Computed elastic constant C33, density and Young's modulus of selected crystals of space group I-4m2

For 14 crystals of space group I-4m2, the elastic constant C33, density and Young's modulus given here were calculated with PBEsol, using VASP 6.6.1.

```
crystal     C33 (GPa)  density (g/cm³)  Young's modulus (GPa)
MgHg4Se5         58.2             7.14                     39
Cd3Se2S          67.1             5.39                     44
Ga3In2Sb5        71.4             5.62                     64
In2CuAsTe2       72.1             5.91                     58
MgZn2Se3         79.2             4.59                     60
Zn2CdSe3         80.5             5.47                     61
AlIn4As5         81.5             5.28                     73
Al2GaBiAs2       90.5             5.22                     82
Zn2CdSeS2        90.7             4.85                     67
Ga2InAs3         96.9             5.42                     89
Ge5C            148.6             5.53                    134
TiAl2Ag         166.0             5.45                    139
Lu2ScInN4       344.8             9.35                    316
HfCdAs2O8       369.0             6.47                    163
```

- For most pairs of crystals in the table, the one with the higher elastic constant C33 also has the higher Young's modulus.
- One departure from this pattern concerns MgZn2Se3 and Ga3In2Sb5. The elastic constant C33 of MgZn2Se3 is higher (79.2 GPa against 71.4 GPa), while its Young's modulus is lower (60 GPa against 64 GPa).
- Separating the 5 crystals that contain selenium from the others gives mean Young's modulus values of 54 GPa and 124 GPa respectively.
- With 316 GPa, Lu2ScInN4 shows the highest Young's modulus of the set, while MgHg4Se5, with 39 GPa, shows the lowest.